## The density and band gap of crystals of 5 elements

The table lists the calculated density and band gap of 9 crystals of 5 elements, obtained at the HSE06 level with the unnamed plane-wave code. The mean atomic mass in the table was not a result of the calculations. It followed directly from the chemical formula.

```
crystal                density (g/cm³)  mean atomic mass (u)  band gap (eV)
ZnCu2GeTe2Se2 (P1)               5.693                  84.8            1.0
Al4In2Sb4AsP (Cm)                4.525                  77.5            0.4
Ta2V2Si4As3P (I4mm)              7.823                  69.3            0.0
Nb2V2Si4As3P (I4mm)              6.172                  54.6            0.0
Sr2ZnCu2S2O2 (I4/mmm)            5.392                  51.5            2.3
MgCu2SiSe2S2 (Fmm2)              4.068                  50.2            2.4
Rb2KTaNb2O9 (P3m1)               5.998                  48.1            4.0
BaCaRuBO6 (F-43m)                6.125                  38.5            1.5
Li2SeC2SN2 (Pm)                  1.653                  22.1            5.3
```

The band gap and the mean atomic mass tended to move in opposite directions in this table. One exception was ZnCu2GeTe2Se2 compared with Nb2V2Si4As3P. Its band gap was larger, at 1.0 eV versus 0.0 eV, but its mean atomic mass, at 84.8 u, was higher than the 54.6 u of Nb2V2Si4As3P. The expected order also failed to hold for MgCu2SiSe2S2 and BaCaRuBO6. It was MgCu2SiSe2S2 that had the larger band gap, 2.4 eV against 1.5 eV, but the mean atomic mass of MgCu2SiSe2S2 was higher, 50.2 u against 38.5 u for BaCaRuBO6. Among the 3 crystals that contain phosphorus, the band gap averaged 0.1 eV, against 2.8 eV among the rest.